**Values of effective hole mass and minimum direct gap in a set of crystals of space group I-42m**

The table lists the effective hole mass and minimum direct gap of 11 crystals of space group I-42m, calculated with LDA in GPAW. The structures had been relaxed with r2SCAN before these calculations.

```
crystal,hole mass (mₑ),minimum direct gap (eV)
HfBeAg2S4,3.9,1.83
KHf2BiO6,1.5,2.40
Zn2AgBO4,1.4,1.31
KLaHf2O6,1.2,3.95
KScHf2O6,1.2,3.16
SrZrAl2O6,1.0,2.77
BaZrAl2O6,1.0,2.94
ZrAl2PbO6,0.7,2.81
LiMg2InS4,0.6,2.48
Mg2GaCuSe4,0.4,0.89
Li2CdGeTe4,0.3,0.66
```

Of all entries, HfBeAg2S4 has the largest effective hole mass, at 3.9 mₑ, and Li2CdGeTe4 the smallest effective hole mass, at 0.3 mₑ. No clear trend connects minimum direct gap with effective hole mass in this set. A mean effective hole mass of 1.9 mₑ holds for the 4 crystals that contain hafnium, compared with 0.8 mₑ for the remaining ones.